For 6 crystals that contain caesium, I ran PBE calculations in VASP 6.6.1 and collected the elastic constant C13, Young's modulus and formation energy in the table below.

<table>
<tr><th>crystal</th><th>C13 (GPa)</th><th>Young's modulus (GPa)</th><th>formation energy (eV/atom)</th></tr>
<tr><td>Cs2BrCl (R-3m)</td><td>9</td><td>14.5</td><td>−1.9357</td></tr>
<tr><td>Cs2CdCl4 (I4/mmm)</td><td>11</td><td>19.0</td><td>−1.6684</td></tr>
<tr><td>Cs2ClF (R-3m)</td><td>12</td><td>18.2</td><td>−2.2962</td></tr>
<tr><td>CsScPBr (R3m)</td><td>17</td><td>40.7</td><td>−1.2414</td></tr>
<tr><td>CsAgF2 (P4/mmm)</td><td>18</td><td>28.5</td><td>−1.6357</td></tr>
<tr><td>CsS2O6 (R-3m)</td><td>72</td><td>157.7</td><td>−0.6123</td></tr>
</table>

The formation energy ranges from −2.2962 eV/atom for Cs2ClF up to −0.6123 eV/atom for CsS2O6. There is a tendency for the formation energy to be higher where the Young's modulus is higher.

Compare Cs2ClF with Cs2BrCl: at 18.2 GPa against 14.5 GPa, the Young's modulus of Cs2ClF is higher, while its formation energy of −2.2962 eV/atom is lower than the −1.9357 eV/atom of Cs2BrCl. Split the table into the 3 crystals that contain chlorine and the others: the mean formation energy is −1.9668 eV/atom for the first group and −1.1631 eV/atom for the second.